We calculated the Debye temperature and mean nearest-neighbour distance of 10 crystals that contain oxygen with CHGNet 0.3.0. The calculations used the chgnet package. The table gives the results.

\begin{tabular}{lrrr}
\hline
crystal & structure & elastic Debye temperature (K) & mean nearest-neighbour distance (Å) \\
\hline
Ba2Fe2H2Se2O & I4/mmm & 227.9 & 2.492 \\
CdCo2O3 & Cm & 254.7 & 2.022 \\
ZrWO4 & P2/c & 268.7 & 2.066 \\
MgCuO2 & P3m1 & 308.1 & 1.970 \\
GaCuW2O8 & P2 & 348.4 & 1.919 \\
MgZnTe2O8 & P2 & 420.7 & 1.944 \\
Lu2Si2O7 & C2/m & 437.0 & 1.744 \\
SrSnO3 & cubic perovskite & 466.4 & 2.228 \\
MoO3 & P4/nmm & 468.5 & 1.826 \\
SiO2 & P3\_221 & 542.2 & 1.624 \\
\hline
\end{tabular}

The largest mean nearest-neighbour distance in the table belongs to Ba2Fe2H2Se2O (2.492 Å). The smallest mean nearest-neighbour distance belongs to SiO2 (1.624 Å). In most cases, a larger mean nearest-neighbour distance goes with a lower Debye temperature. An exception is SrSnO3. Its mean nearest-neighbour distance of 2.228 Å is larger than the 1.970 Å of MgCuO2. Its Debye temperature of 466.4 K is higher than the 308.1 K of MgCuO2.